Calculated band gaps, crystals that contain aluminium

The band gaps given here for 11 crystals that contain aluminium came from PBE0@PBE calculations run in GPAW. Relaxed structures were taken from prior PBEsol calculations. The mean atomic mass in the table was not a result of the calculations but followed from the formula.

```
crystal,band gap (eV),mean atomic mass (u)
Al3GaSb4 (P-4m2),2.0,79.71
Al4BSb3As2 (Cm),2.0,63.39
Al4Sb3P (P-43m),2.1,63.02
Al2Se3 (Cc),3.6,58.18
LuAl2BiO6 (Fm-3m),4.7,53.39
BaHfAl2O6 (I-42m),5.8,46.58
AlGa3P4 (P-43m),2.9,45.01
Y3AlO6 (Cm),6.3,38.97
Al2GaP3 (C222),2.9,36.10
AlGa2N3 (P6_3mc),4.5,34.74
MgAl4CdO8 (F-43m),6.0,26.62
```

A larger band gap tended to go with a lower mean atomic mass in this table. LuAl2BiO6 and Al2GaP3 did not fit this. The band gap of LuAl2BiO6 was larger (4.7 eV against 2.9 eV), but its mean atomic mass, 53.39 u, was higher than the 36.10 u of Al2GaP3. Another exception was found for BaHfAl2O6, which had a larger band gap than AlGa2N3 (5.8 eV and 4.5 eV) but a mean atomic mass that was higher (46.58 u and 34.74 u). The mean band gap was 5.7 eV for the 4 crystals that contain oxygen and 2.9 eV for the rest.